The table lists the Poisson's ratio, elastic constant C44 and elastic constant C11 of 13 crystals of three elements, calculated with PET-OMat-S in UPET.

```
crystal,Poisson's ratio,C44 (GPa),C11 (GPa)
Ti5Al10Mo (P4mm),0.2449,92,163.9
TiTaAl2 (I4/mmm),0.2784,125,180.0
Co3IrSi4 (R3),0.3103,95,342.9
Zn2HgS3 (I-4m2),0.3116,37,101.1
CeAg2As2 (P-3m1),0.3153,23,133.7
Ni6Cu2C (Fm-3m),0.3368,89,268.4
Mn2NiPd (P4/mmm),0.3376,87,177.2
Mg2TeSe (R3m),0.3493,11,60.7
Ni5Pt3Si4 (P3m1),0.3538,58,294.8
TiCrSb (P-62m),0.3595,50,162.7
GaNiCu (P3m1),0.3671,37,173.7
IrMoSi (half-Heusler),0.3681,81,283.6
Ir2RuSi6 (I4/mmm),0.3817,51,252.5
```

Co3IrSi4 has the highest elastic constant C11 (342.9 GPa), while Mg2TeSe has the lowest elastic constant C11 (60.7 GPa). As a tendency, a higher elastic constant C11 goes with a higher elastic constant C44. Ni5Pt3Si4 and Ti5Al10Mo run against this: Ni5Pt3Si4 has the higher elastic constant C11 (294.8 GPa against 163.9 GPa), yet its elastic constant C44 is lower, 58 GPa against 92 GPa. Of the entries, 4 contain silicon. Their mean elastic constant C11 is 293.4 GPa, compared with 157.9 GPa for the others.